**Mean nearest-neighbour distance and formation energy of crystals of space group C2/m**

This table gives mean nearest-neighbour distance and formation energy for 17 crystals of space group C2/m. The values are not measured. They were calculated with WC, using SIESTA 5.4.2.

```json
[
  {"crystal": "SiSn3O8", "mean nearest-neighbour distance (Å)": 1.9162, "formation energy (eV/atom)": -1.916},
  {"crystal": "Mg3ZnF8", "mean nearest-neighbour distance (Å)": 2.0096, "formation energy (eV/atom)": -3.327},
  {"crystal": "LuScO3", "mean nearest-neighbour distance (Å)": 2.0695, "formation energy (eV/atom)": -3.614},
  {"crystal": "ZrTi2N3", "mean nearest-neighbour distance (Å)": 2.1047, "formation energy (eV/atom)": -2.120},
  {"crystal": "W6C5", "mean nearest-neighbour distance (Å)": 2.1486, "formation energy (eV/atom)": 0.045},
  {"crystal": "SnPb2O6", "mean nearest-neighbour distance (Å)": 2.1501, "formation energy (eV/atom)": -1.124},
  {"crystal": "NaLiSc2O4", "mean nearest-neighbour distance (Å)": 2.1526, "formation energy (eV/atom)": -3.089},
  {"crystal": "HfTiC2", "mean nearest-neighbour distance (Å)": 2.2082, "formation energy (eV/atom)": -0.984},
  {"crystal": "ZrHfCN", "mean nearest-neighbour distance (Å)": 2.2867, "formation energy (eV/atom)": -1.654},
  {"crystal": "Co3Bi2P2", "mean nearest-neighbour distance (Å)": 2.3292, "formation energy (eV/atom)": -0.029},
  {"crystal": "ZrHfCo2Ni2Si4", "mean nearest-neighbour distance (Å)": 2.3620, "formation energy (eV/atom)": -0.815},
  {"crystal": "CdCuS2", "mean nearest-neighbour distance (Å)": 2.3846, "formation energy (eV/atom)": -0.307},
  {"crystal": "HfPtSn2Se8", "mean nearest-neighbour distance (Å)": 2.6109, "formation energy (eV/atom)": -0.579},
  {"crystal": "Ge5Sn2Se7", "mean nearest-neighbour distance (Å)": 2.7972, "formation energy (eV/atom)": -0.332},
  {"crystal": "Al3Ag", "mean nearest-neighbour distance (Å)": 2.8279, "formation energy (eV/atom)": -0.031},
  {"crystal": "NbSb2", "mean nearest-neighbour distance (Å)": 2.8625, "formation energy (eV/atom)": -0.274},
  {"crystal": "BiSb6", "mean nearest-neighbour distance (Å)": 3.0913, "formation energy (eV/atom)": 0.034}
]
```

In general, the mean nearest-neighbour distance is larger where the formation energy is higher, although there are exceptions. Compare W6C5 and HfPtSn2Se8. W6C5 has the higher formation energy, 0.045 eV/atom against −0.579 eV/atom. Its mean nearest-neighbour distance, however, is smaller: 2.1486 Å against 2.6109 Å. Of all crystals in the table, BiSb6 has the largest mean nearest-neighbour distance and SiSn3O8 the smallest.